For 11 crystals that contain arsenic, the table gives the formation energy and mean nearest-neighbour distance obtained from SOGGA calculations in VASP.

| crystal | structure | formation energy (eV/atom) | mean nearest-neighbour distance (Å) |
|---|---|---|---|
| Ba2Ca2BiAsS | I4mm | −1.30 | 2.944 |
| Ga3AsN2 | Cmc2_1 | −0.36 | 2.041 |
| Ga2AsN | Cm | −0.28 | 2.077 |
| Ga6As5N | P31m | −0.26 | 2.230 |
| Al3GaIn2As6 | P3m1 | −0.24 | 2.479 |
| In3AgAs2Se2 | P-4m2 | −0.23 | 2.607 |
| In3AgSbAsSe2 | Pm | −0.18 | 2.631 |
| In3AgSbAsSe2 | Pmm2 | −0.18 | 2.639 |
| InAs | rock salt | −0.06 | 2.812 |
| In2AsP | P4/mmm | −0.03 | 2.766 |
| Ga2SbAsN2 | P3m1 | 0.18 | 2.133 |

In this table, the mean nearest-neighbour distance and the formation energy show no clear relation. The largest mean nearest-neighbour distance in the table belongs to Ba2Ca2BiAsS (2.944 Å), the smallest to Ga3AsN2 (2.041 Å). Some of these crystals exist only on paper, and calculations like these do not tell whether all of them can be made.